Crystals that contain zirconium: volume per atom and density

For 10 crystals that contain zirconium, the volume per atom and density were calculated with PBE. The calculations were run in Quantum ESPRESSO 7.5, and the results are collected in the table below. The mean atomic mass is determined by the formula and does not depend on the calculations.

```
crystal	structure	volume per atom (Å³)	mean atomic mass (u)	density (g/cm³)
ZrHfTi6N8	P2/m	10.19	42	6.8
Zr2HfGeO8	P-42m	11.00	47	7.1
Zr3HfO8	P-4m2	11.49	48	7.0
ZrNbN2	P-3m1	11.43	53	7.7
ZrHfO4	P2_1/c	12.95	56	7.1
BaSrZr2S6	P-6m2	25.28	60	3.9
Zr2W3N5	R-3m	10.93	80	12.2
Zr2Rh3Mo	R-3m	17.04	98	9.5
Zr2NiPtSn2	R3m	20.69	112	9.0
ZrInCoAu	P4mm	18.17	115	10.6
```

The density ranges from 3.9 g/cm³ for BaSrZr2S6 to 12.2 g/cm³ for Zr2W3N5. Where the density is higher, the mean atomic mass is mostly higher too. The tendency does not hold for Zr2HfGeO8 and BaSrZr2S6: Zr2HfGeO8 has the higher density, 7.1 g/cm³ against 3.9 g/cm³, but a lower mean atomic mass, 47 u against 60 u. The density of BaSrZr2S6 is lower than that of Zr2HfGeO8 despite its heavier atoms. The explanation lies in the volume per atom. For BaSrZr2S6 it is 25.28 Å³, and for Zr2HfGeO8 it is 11.00 Å³. Density is the mean atomic mass divided by this volume, so the larger volume of BaSrZr2S6 accounts for the difference. Zr2W3N5 and Zr2NiPtSn2 form a second exception. Zr2W3N5 has the higher density of the two, at 12.2 g/cm³ against 9.0 g/cm³. Its mean atomic mass, however, is lower than that of Zr2NiPtSn2, at 80 u against 112 u. The heavier atoms of Zr2NiPtSn2 would, taken alone, make it denser than Zr2W3N5. Its atoms, however, take up more room. The volume per atom is 20.69 Å³ for Zr2NiPtSn2 and 10.93 Å³ for Zr2W3N5. Since density is mean atomic mass over volume per atom, this difference decides the outcome.